### Mean nearest-neighbour distance, estimated Vickers hardness and longitudinal speed of sound of crystals that contain arsenic

For 16 crystals that contain arsenic we calculated the mean nearest-neighbour distance, estimated Vickers hardness and longitudinal speed of sound with PET-MAD-S 1.6, using UPET, and the results are collected in the following table.

| crystal | mean nearest-neighbour distance (Å) | estimated Vickers hardness (GPa) | longitudinal speed of sound (km/s) |
|---|---|---|---|
| Ga5AsN4 (Cm) | 2.00 | 12.9 | 6.58 |
| Al5GaIn2As5N3 (Pm) | 2.13 | 7.2 | 5.66 |
| In3SbAsN (Cm) | 2.39 | 3.9 | 3.99 |
| AlIn4BAs5P (Cm) | 2.41 | 4.9 | 4.59 |
| Al7Ga2As6P3 (Cm) | 2.41 | 6.3 | 5.89 |
| Ga4SbAsP2 (Pmm2) | 2.43 | 6.2 | 4.96 |
| Al4SbAs2P (Cm) | 2.45 | 5.6 | 5.66 |
| Ga2In2SbAs3 (Pm) | 2.53 | 4.4 | 4.11 |
| AlIn5SbAs3P2 (Cm) | 2.56 | 4.2 | 4.31 |
| AlIn5As5P (Pm) | 2.56 | 4.2 | 4.30 |
| Ga7Sb5As2 (R3m) | 2.57 | 4.9 | 4.21 |
| Ga6Sb5As (Cm) | 2.59 | 4.7 | 4.12 |
| Al4In2Sb4AsP (Cm) | 2.61 | 4.0 | 4.45 |
| Ga2In4Sb3As3 (Cm) | 2.61 | 3.9 | 3.90 |
| Al5In2Sb6As (Cm) | 2.64 | 3.9 | 4.27 |
| GaIn3Sb3As (Amm2) | 2.65 | 3.4 | 3.71 |

The highest estimated Vickers hardness belongs to Ga5AsN4 (12.9 GPa). The lowest estimated Vickers hardness belongs to GaIn3Sb3As (3.4 GPa). As a rule of thumb for this table, the estimated Vickers hardness is higher in crystals whose longitudinal speed of sound is higher. The tendency does not hold everywhere. Compare Al4In2Sb4AsP and Ga7Sb5As2: the longitudinal speed of sound is 4.45 km/s for Al4In2Sb4AsP and 4.21 km/s for Ga7Sb5As2, while the estimated Vickers hardness is 4.0 GPa for Al4In2Sb4AsP and 4.9 GPa for Ga7Sb5As2, so the estimated Vickers hardness of Al4In2Sb4AsP is lower. We find a further case in Al5In2Sb6As and Ga2In2SbAs3. With 4.27 km/s, the longitudinal speed of sound of Al5In2Sb6As is higher than the 4.11 km/s of Ga2In2SbAs3, yet the estimated Vickers hardness of Al5In2Sb6As, 3.9 GPa, is lower than that of Ga2In2SbAs3, 4.4 GPa. If we split the table, the 3 crystals that contain nitrogen come to a mean estimated Vickers hardness of 8.0 GPa, compared with 4.7 GPa for the others.